## Computed minimum direct gap, volume per atom and formation energy for a set of crystals of space group P4/mmm

The following table contains calculated minimum direct gap, volume per atom and formation energy for 8 crystals of space group P4/mmm. All calculations used PBEsol and were run in VASP 6.6.1.

```
crystal    minimum direct gap (eV)  volume per atom (Å³)  formation energy (eV/atom)
Ba2CeZrO6                     2.40                  16.0                     -3.2792
Ca2ScNbO6                     1.37                  12.8                     -3.0919
CsLaSn2O6                     1.39                  13.9                     -2.1798
LaSc2S4I                      0.68                  29.8                     -1.8099
CsSnBrCl2                     0.23                  35.1                     -1.4397
BaHf2PbS6                     0.81                  23.8                     -1.4070
CsBr2Cl                       1.70                  46.0                     -1.1360
CsNaPb2I6                     1.22                  48.6                     -0.9946
```

The values of formation energy span the interval between -3.2792 eV/atom, for Ba2CeZrO6, and -0.9946 eV/atom, for CsNaPb2I6. On the whole, the formation energy tends to be higher where the volume per atom is larger. A comparison of Ba2CeZrO6 and Ca2ScNbO6 runs against this tendency. Ba2CeZrO6 has the larger volume per atom of the two (16.0 Å³ against 12.8 Å³), while its formation energy (-3.2792 eV/atom) is lower than that of Ca2ScNbO6 (-3.0919 eV/atom). The 3 crystals that contain oxygen have a mean formation energy of -2.8503 eV/atom, compared with -1.3574 eV/atom for the remainder.